Values of basal-plane phonon-limited resistivity at 300 K and lattice parameter a obtained for crystals of space group P-6

Calculations with r2SCAN in the unnamed code gave the basal-plane phonon-limited resistivity at 300 K and lattice parameter a of 9 crystals of space group P-6, which are collected in the table below.

```
crystal   basal-plane phonon-limited resistivity at 300 K (μΩ cm)  a (Å)
TaMoN2                                                        131  5.178
TaMoC2                                                         78  5.241
TaReMoP3                                                       62  5.650
ZrTaVN3                                                        62  5.170
HfTaVN3                                                        61  5.152
TiTaVN3                                                        42  5.053
TaWMoP3                                                        23  5.666
TaNbVN3                                                        20  5.111
TaNbN2                                                         16  5.214
```

No crystal in the table exceeded TaMoN2 in basal-plane phonon-limited resistivity at 300 K (131 μΩ cm), and none fell below TaNbN2 (16 μΩ cm). No clear relation between the lattice parameter a and the basal-plane phonon-limited resistivity at 300 K was apparent in this table. Averaged over the 4 crystals that contain molybdenum, the basal-plane phonon-limited resistivity at 300 K was 74 μΩ cm, and over the remaining ones 40 μΩ cm.

Calculations of this type could not tell whether each of the crystals was possible to make, and a number of them existed only on paper.